### Table of mean nearest-neighbour distance and density of states near the Fermi level for crystals that contain arsenic

For 7 crystals that contain arsenic, the table gives the mean nearest-neighbour distance and density of states near the Fermi level as calculated with PBEsol in the unnamed code. The mean atomic mass is not a result of the calculations. It follows directly from the formula.

```
crystal	structure	mean nearest-neighbour distance (Å)	mean atomic mass (u)	DOS within 0.2 eV of the Fermi level (states/eV per atom)
AlGaAsP3	P3m1	2.351	44	0.2
Ga3AsN2	P3m1	2.028	52	0.1
GaAl3As4	P-3m1	2.624	56	0.3
Ga2AsN	R3m	2.089	57	0.1
NiRhAs	P4/nmm	2.354	79	0.2
ZrZn4Sb2As2	P4/mmm	2.649	83	0.3
TaAs2	P6_222	2.776	110	0.5
```

On the whole, the density of states near the Fermi level is higher where the mean nearest-neighbour distance is larger. At the top of the range of mean nearest-neighbour distance is TaAs2 with 2.776 Å. At the bottom is Ga3AsN2 with 2.028 Å.